### Data memo: maximum shift of a host atom and outward shift of the neighbours of titanium vacancies

Calculations with PET-MAD-S 1.6 in UPET 0.3.1 gave the maximum shift of a host atom and outward shift of the neighbours shown below for 9 titanium vacancies.

```
crystal      crystal structure                                                 defect  max. shift of a host atom (Å)  mean outward shift of neighbours (Å)
TiCu                    P4/mmm                           Ti vacancy, cell of 31 atoms                           0.17                                −0.050
Ti3PtSi4                    Pm             Ti vacancy (site 2 of 3), cell of 31 atoms                           0.17                                −0.054
Ti3TaSi2Ge2               Pmmm             Ti vacancy (site 1 of 3), cell of 31 atoms                           0.16                                −0.070
TiSi2                     Fddd                           Ti vacancy, cell of 35 atoms                           0.15                                −0.040
TiVSi2                    Pmmm                           Ti vacancy, cell of 31 atoms                           0.11                                −0.082
Hf2TiCN2                 P-3m1                           Ti vacancy, cell of 23 atoms                           0.10                                 0.099
Zr2HfTiN4                  R3m                           Ti vacancy, cell of 31 atoms                           0.10                                 0.098
Ti5Re24                  I-43m  Ti vacancy (next to 12 Re and 4 Ti), cell of 28 atoms                           0.10                                −0.016
HfTiN2                  P4/mmm                           Ti vacancy, cell of 31 atoms                           0.09                                 0.091
```

Most crystals with a larger maximum shift of a host atom show a smaller outward shift of the neighbours. Compare the Ti vacancy in TiCu and the Ti vacancy in TiVSi2. The maximum shift of a host atom is 0.17 Å for the Ti vacancy in TiCu and 0.11 Å for the Ti vacancy in TiVSi2, and the outward shift of the neighbours is −0.050 Å for the Ti vacancy in TiCu and −0.082 Å for the Ti vacancy in TiVSi2. The crystal with the larger maximum shift of a host atom thus has the larger outward shift of the neighbours, against the tendency.